For 11 crystals of four elements, the elastic constant C44 and volume per atom were calculated with PBEsol, using Quantum ESPRESSO, and are listed below.

```
crystal     structure  C44 (GPa)  volume per atom (Å³)
TiSi4GeN8       F-43m     224.13                   9.0
Sr2NbAlO6       Fm-3m     119.41                  11.7
Li6BrClO2      P4/mmm      46.55                  11.8
Ba2TiMnO6       Fm-3m     131.48                  12.1
Sr2TiPbO6       Fm-3m      59.59                  13.3
YGa2InN4        P-42m      60.81                  13.8
Cu2HgSiSe4      I-42m      34.09                  22.0
AlGaTlP3         P3m1      34.63                  22.3
AlIn4SbP4         I-4      41.74                  25.7
Ga2InSb2P       I-4m2      34.52                  27.3
ZnCd2HgTe4      P-4m2      21.37                  32.8
```

- The elastic constant C44 and the volume per atom tend to move in opposite directions: where the elastic constant C44 is higher, the volume per atom is mostly smaller.
- The tendency does not hold for YGa2InN4 compared with Li6BrClO2. Although the elastic constant C44 of YGa2InN4 is higher, at 60.81 GPa against 46.55 GPa, its volume per atom of 13.8 Å³ is larger than the 11.8 Å³ of Li6BrClO2.
- The 3 crystals that contain titanium have a mean elastic constant C44 of 138.40 GPa, the others a mean of 49.14 GPa.
- TiSi4GeN8 shows the highest elastic constant C44 in the table, 224.13 GPa. The lowest elastic constant C44, 21.37 GPa, belongs to ZnCd2HgTe4.